Net spin moment per atom, mean nearest-neighbour distance and formation energy of crystals of four elements

The table lists 12 crystals of four elements with their net spin moment per atom, mean nearest-neighbour distance and formation energy. All values were calculated with PBEsol in VASP 6.6.1.

\begin{tabular}{lrrrr}
\hline
crystal & structure & net moment per atom (μB) & mean nearest-neighbour distance (Å) & formation energy (eV/atom) \\
\hline
GdAgSeO & I4\_1md & 1.750 & 2.344 & -1.4987 \\
Mn2GaCdNi4 & R-3m & 1.040 & 2.449 & -0.1044 \\
NdAuSO & P4/nmm & 0.748 & 2.492 & -1.8120 \\
LiMnSnO4 & Pmc2\_1 & 0.571 & 1.952 & -1.7860 \\
CsRbNi2Cl6 & P-6m2 & 0.400 & 2.594 & -1.2390 \\
In2FeRuO6 & R3 & 0.355 & 2.017 & -1.2867 \\
MgTi4MnO8 & F-43m & 0.243 & 1.978 & -2.7611 \\
Co5Ni3SiGe3 & P3m1 & 0.105 & 2.330 & -0.3042 \\
YTiAl2O6 & P4/mmm & 0.100 & 1.957 & -2.8462 \\
TiTa2VGe4 & P2/m & 0.084 & 2.535 & -0.1040 \\
Hf2TiTaO8 & P2 & 0.065 & 1.997 & -3.2663 \\
MnCdPI & Cm & 0.000 & 2.501 & -0.0847 \\
\hline
\end{tabular}

- Of all the crystals here, MnCdPI has the highest formation energy: -0.0847 eV/atom. At the other end sits Hf2TiTaO8, with -3.2663 eV/atom.
- Crystals with a larger mean nearest-neighbour distance tend to have a higher formation energy as well. The rule is not strict.
- NdAuSO is an exception. Its mean nearest-neighbour distance is larger than that of In2FeRuO6 (2.492 Å against 2.017 Å). Yet its formation energy is lower: -1.8120 eV/atom against -1.2867 eV/atom.
- 7 crystals in the table contain oxygen. Their mean formation energy is -2.1796 eV/atom. The rest average -0.3673 eV/atom.
- In2FeRuO6 has a mean nearest-neighbour distance of 2.017 Å, and Hf2TiTaO8 one of 1.997 Å. That is nearly the same. Yet the formation energy is -1.2867 eV/atom for In2FeRuO6 and -3.2663 eV/atom for Hf2TiTaO8.